Using UPET at the PET-OMat-S level, I obtained the Poisson's ratio, mean nearest-neighbour distance, bulk modulus and Young's modulus of 9 crystals of three elements, as listed below.

\begin{tabular}{lrrrrr}
\hline
crystal & structure & Poisson's ratio & mean nearest-neighbour distance (Å) & bulk modulus (GPa) & Young's modulus (GPa) \\
\hline
TiZnO3 & R-3 & 0.37 & 1.92 & 168.54 & 126.64 \\
Li2InPd & F-43m & 0.36 & 2.77 & 56.72 & 46.55 \\
CuAgPd2 & C2/m & 0.35 & 2.70 & 136.93 & 124.64 \\
Cu12Sn3Sb & Pmm2 & 0.35 & 2.62 & 99.93 & 91.40 \\
LiNi2Si & Heusler & 0.33 & 2.39 & 154.05 & 155.62 \\
AlFe6Si & R-3m & 0.30 & 2.41 & 166.05 & 195.77 \\
In2MoO6 & P-31m & 0.29 & 2.00 & 175.54 & 219.66 \\
FeCo2Ni & P2/m & 0.28 & 2.49 & 163.11 & 215.29 \\
SrCaTe2 & P4/mmm & 0.25 & 3.29 & 35.73 & 53.87 \\
\hline
\end{tabular}

In most cases, the crystal with the larger mean nearest-neighbour distance has the lower bulk modulus. Not every pair follows this. For CuAgPd2 the mean nearest-neighbour distance is 2.70 Å and for Cu12Sn3Sb it is 2.62 Å, so CuAgPd2 has the larger mean nearest-neighbour distance, yet the bulk modulus of CuAgPd2, 136.93 GPa, is higher than that of Cu12Sn3Sb, 99.93 GPa. In this table In2MoO6 has the highest bulk modulus, 175.54 GPa, and SrCaTe2 the lowest, 35.73 GPa.